# Crystals of space group Imma: calculated density and volume per atom

This table gives the density and volume per atom of 7 crystals of space group Imma, as obtained from PBEsol calculations carried out in VASP 6.6.1. The mean atomic mass in the table is not a result of the calculations. It follows directly from the chemical formula.

```json
[
  {"crystal": "MnFe2Co", "density (g/cm³)": 8.6, "mean atomic mass (u)": 56.4, "volume per atom (Å³)": 10.89},
  {"crystal": "HfNbN2", "density (g/cm³)": 11.4, "mean atomic mass (u)": 74.9, "volume per atom (Å³)": 10.91},
  {"crystal": "WMoN", "density (g/cm³)": 13.6, "mean atomic mass (u)": 97.9, "volume per atom (Å³)": 11.98},
  {"crystal": "La2HfTiO7", "density (g/cm³)": 7.0, "mean atomic mass (u)": 56.0, "volume per atom (Å³)": 13.26},
  {"crystal": "MoSe3", "density (g/cm³)": 6.2, "mean atomic mass (u)": 83.2, "volume per atom (Å³)": 22.13},
  {"crystal": "CaAlIn", "density (g/cm³)": 4.3, "mean atomic mass (u)": 60.6, "volume per atom (Å³)": 23.37},
  {"crystal": "MgSn2PbTe4", "density (g/cm³)": 6.6, "mean atomic mass (u)": 122.4, "volume per atom (Å³)": 30.58}
]
```

Looking down the table, one sees that the volume per atom mostly runs opposite to the density: crystals with a higher density usually have a smaller volume per atom. The trend does not hold for WMoN and MnFe2Co. Although WMoN has the higher density of the two (13.6 g/cm³ against 8.6 g/cm³), its volume per atom is larger than that of MnFe2Co (11.98 Å³ against 10.89 Å³). Why is WMoN denser than MnFe2Co when its volume per atom is larger? Its atoms are heavier on average (97.9 u against 56.4 u), and density is mean atomic mass over volume per atom. The largest volume per atom in the table belongs to MgSn2PbTe4, with 30.58 Å³, and the smallest volume per atom to MnFe2Co, with 10.89 Å³.